We calculate the effective electron mass and band gap of 7 crystals that contain aluminium with LDA, using Elk, and collect the results below. A prior PBEsol relaxation fixes the structures used here.

| crystal | electron mass (mₑ) | band gap (eV) |
|---|---|---|
| Al3Sb2As (I-4m2) | 0.11 | 0.84 |
| Al2AsP (R3m) | 0.32 | 1.27 |
| GaAlP2 (R3m) | 0.32 | 1.44 |
| TiAl2Ru (F-43m) | 0.41 | 0.45 |
| AlBN2 (P-4m2) | 0.43 | 2.97 |
| AlF3 (ReO3 type) | 0.55 | 7.38 |
| ZrAl2PbO6 (P4/mmm) | 0.68 | 1.83 |

The effective electron mass ranges from 0.11 mₑ for Al3Sb2As up to 0.68 mₑ for ZrAl2PbO6. Crystals with a larger effective electron mass mostly have a larger band gap as well. One exception is TiAl2Ru compared with Al2AsP. Its effective electron mass is larger (0.41 mₑ against 0.32 mₑ), while its band gap is smaller (0.45 eV against 1.27 eV).

LDA usually gives band gaps smaller than the measured values.